We take 12 crystals of space group I4/mmm and compare their Young's modulus and transverse speed of sound, calculated with r2SCAN using the unnamed plane-wave code.

| crystal | Young's modulus (GPa) | transverse speed of sound (km/s) |
|---|---|---|
| La2Sb | 80.75 | 2.19 |
| AlCd2Cu5 | 119.33 | 2.29 |
| TaNb2 | 119.79 | 1.95 |
| Zn2AlCu5 | 128.90 | 2.44 |
| V7Cu | 130.09 | 2.65 |
| Al4Co2AgRu | 256.86 | 3.80 |
| NbMo2 | 268.35 | 3.26 |
| NbAl5Ir2 | 270.69 | 3.59 |
| Lu3InN4 | 320.74 | 3.48 |
| NbSi2 | 334.62 | 5.00 |
| YSc2N3 | 350.41 | 5.50 |
| Ti2NbCN2 | 499.31 | 5.72 |

Sort by transverse speed of sound and the Young's modulus mostly climbs along, though a few crystals step out of line. Al4Co2AgRu breaks this: its transverse speed of sound is higher than that of Lu3InN4, 3.80 km/s against 3.48 km/s, yet its Young's modulus is lower, 256.86 GPa against 320.74 GPa. The highest transverse speed of sound belongs to Ti2NbCN2, at 5.72 km/s, and the lowest transverse speed of sound to TaNb2, at 1.95 km/s.